The table below lists the formation energy and mean nearest-neighbour distance of 9 crystals of two elements, calculated with r2SCAN+rVV10 in the unnamed code. The mean atomic mass follows from the chemical formula, so it does not depend on the calculations.

```
crystal             formation energy (eV/atom)  mean atomic mass (u)  mean nearest-neighbour distance (Å)
BaSi2 (P4_332)                          -0.466                 64.50                                 2.76
Ir4W (I4/m)                             -0.186                190.54                                 2.70
InGe (zinc blende)                       0.277                 93.72                                 2.65
Ru4W (I4/m)                              0.065                117.62                                 2.65
HfS2 (CdI2 type)                        -1.883                 80.87                                 2.54
TaCu5 (C2/m)                             0.109                 83.11                                 2.51
NiSi (Pnma)                             -0.489                 43.39                                 2.26
SeO2 (P2_12_12_1)                       -0.733                 36.99                                 1.68
CO2 (P4_2/mnm)                          -1.398                 14.67                                 1.16
```

In general, a higher mean atomic mass goes with a larger mean nearest-neighbour distance, although the trend is not strict. The trend does not hold for InGe and BaSi2. Although the mean atomic mass of InGe is higher, at 93.72 u compared with 64.50 u, its mean nearest-neighbour distance is smaller: 2.65 Å against 2.76 Å. With 2.76 Å, the mean nearest-neighbour distance of BaSi2 is the largest in the table. That of CO2, 1.16 Å, is the smallest.